The following table covers 9 point defects in crystals that contain gallium and gives their distance to the site's neighbours and change in volume per atom as calculated with rev-vdW-DF2 in VASP.

```
crystal	crystal structure	defect	mean distance to neighbours (Å)	change in volume (%)
GaBS2	P-6m2	25% C, −1.2% biaxial strain in the (0001) plane	1.5618	-0.827
GaS	R-3m	25% C	2.2069	-6.382
GaSe	P6_3mc	12.5% Si	2.4185	0.090
Ga3In5Se5S3	Cm	10% Cd	2.6065	-0.884
Ga4Se3S	P3m1	12.5% Hg	2.6962	0.190
Ga4TeSe3	P6_3mc	12.5% Ge	2.6975	-1.583
CrGaS2Br2	Pmm2	25% Hg	2.7376	3.166
Ga3InS4	P3m1	Br-doped, cell of 32 atoms	2.8261	1.186
GaIn3Bi3Sb	Pmm2	8.33% Sn	3.5171	0.503
```

GaIn3Bi3Sb with 8.33% Sn tops the table in distance to the site's neighbours with 3.5171 Å. GaBS2 with 25% C sits at the bottom with 1.5618 Å. The distance to the site's neighbours and the change in volume per atom mostly increase together across the table. One exception is Ga4TeSe3 with 12.5% Ge compared with GaSe with 12.5% Si. Its distance to the site's neighbours is larger (2.6975 Å against 2.4185 Å), while its change in volume per atom is smaller (-1.583 % against 0.090 %). For the 3 crystals that contain indium, the distance to the site's neighbours averages 2.9832 Å. The rest average 2.3864 Å. With a distance to the site's neighbours of 2.6975 Å for Ga4TeSe3 with 12.5% Ge and 2.7376 Å for CrGaS2Br2 with 25% Hg, the two match closely, yet their changes in volume per atom differ clearly: -1.583 % against 3.166 %.